This table collects calculated minimum optical phonon frequency and basal-plane lattice thermal conductivity at 300 K for 9 crystals that contain phosphorus. The calculations were carried out in VASP with PBEsol.

| crystal | structure | min. optical phonon at Γ (cm⁻¹) | basal-plane lattice thermal conductivity at 300 K (W/(m K)) |
|---|---|---|---|
| Ca2PI | R-3m | 71 | 2.9 |
| BaLiP | P-6m2 | 107 | 4.5 |
| In5SbAsP3 | R3m | 28 | 10.7 |
| AlTlAsP | R3m | 48 | 17.8 |
| In5As3P2 | R3m | 32 | 22.7 |
| CdP2O6 | P-31m | 144 | 22.7 |
| AlIn2SbP2 | P3m1 | 35 | 30.9 |
| Al3SbP2 | P3m1 | 58 | 31.3 |
| Al2BSbP2 | P3m1 | 79 | 63.9 |

For these crystals, the basal-plane lattice thermal conductivity at 300 K and the minimum optical phonon frequency seem to vary independently of each other. The minimum optical phonon frequency is highest for CdP2O6, at 144 cm⁻¹, and lowest for In5SbAsP3, at 28 cm⁻¹. If the table is split into the 3 crystals that contain indium and the remainder, the mean minimum optical phonon frequency is 32 cm⁻¹ for the first group and 84 cm⁻¹ for the second.